**How point defects in crystals that contain germanium compare in change in volume per atom and distance to the site's neighbours**

What follows are the calculated change in volume per atom and distance to the site's neighbours of 11 point defects in crystals that contain germanium. The method was rSCAN, and the program was GPAW.

```
crystal    crystal structure                                          defect  change in volume (%)  mean distance to neighbours (Å)
Si2GeSnC2              I-4m2                      Bi-doped, cell of 30 atoms                 1.442                           2.2792
Si3GeC2               Cmc2_1                      As-doped, cell of 24 atoms                 6.231                           2.3230
Si5Ge7                  P3m1                                           20% P                 0.086                           2.3923
Si3Ge3Sn2                 Cm                                          25% Ga                -2.755                           2.4512
SiGe             zinc blende                                          25% Au                 3.449                           2.4875
Ge                   diamond                                        12.5% As                 3.129                           2.5246
Si5Ge3                 P-43m                                          20% In                 8.331                           2.5390
LiPd2Ge              Heusler                                          25% Al                -0.406                           2.6059
GeSn             zinc blende                                          25% In                -0.026                           2.6334
W4Si5Ge3                Amm2                                          25% Mo                -0.058                           2.6440
Co4SiGe3                  R3  25% Zn, +1% biaxial strain in the (0001) plane                 3.975                           2.6605
```

Knowing the distance to the site's neighbours of a crystal here says little about its change in volume per atom.